### Calculated distance to the site's neighbours and change in volume per atom for point defects in crystals that contain selenium

For 17 point defects in crystals that contain selenium, distance to the site's neighbours and change in volume per atom were calculated with PET-OMat-S+D3(BJ) in UPET 0.3.1. The table sums up what came out.

| crystal | crystal structure | defect | mean distance to neighbours (Å) | change in volume (%) |
|---|---|---|---|---|
| ZrSnSe3S | P3m1 | 16.7% Sb, +2.4% biaxial strain in the (0001) plane | 3.0215 | -0.769 |
| SbSeI | Pnma | 12.5% Te | 2.9879 | -1.195 |
| WSeS | P-6m2 | Bi-doped, cell of 48 atoms | 2.8656 | 0.988 |
| W4Te3Se5 | P3m1 | Bi-doped, cell of 36 atoms | 2.8535 | 1.214 |
| In4TeSeS2 | P3m1 | Br-doped, cell of 32 atoms | 2.8419 | 1.822 |
| Hf3Se2S4 | P-3m1 | 25% As | 2.7781 | 0.457 |
| Se | P3_121 | Bi-doped, −2.25% biaxial strain in the (0001) plane, cell of 27 atoms | 2.7779 | 0.933 |
| BiSb3Te5Se | R3m | As-doped, cell of 30 atoms | 2.7725 | -1.504 |
| Sb2TeSeS | R3m | Sn-doped, cell of 35 atoms | 2.7704 | -0.750 |
| InSe | R3m | Hg-doped, cell of 28 atoms | 2.7474 | -0.275 |
| WMoTeSe3 | P3m1 | 25% In | 2.7242 | 2.709 |
| In2TeSe | P6_3mc | Cd-doped, cell of 32 atoms | 2.7224 | -0.299 |
| Zn3Te2Se | Cm | 16.7% Ga | 2.6829 | 2.673 |
| ZrHf2Se4S2 | P3m1 | As-doped, cell of 36 atoms | 2.6545 | -0.385 |
| In4Te2SeS | P3m1 | P-doped, −1% biaxial strain in the (0001) plane, cell of 32 atoms | 2.5074 | -1.355 |
| Ga2In2Se3S | P3m1 | Ge-doped, cell of 32 atoms | 2.5065 | 0.205 |
| Mg2Zn2HgSe5 | I-4m2 | P-doped, cell of 50 atoms | 2.4212 | -0.226 |

There is no obvious pattern connecting distance to the site's neighbours with change in volume per atom in the table. For distance to the site's neighbours, the range runs from 2.4212 Å for P-doped Mg2Zn2HgSe5 up to 3.0215 Å for ZrSnSe3S with 16.7% Sb.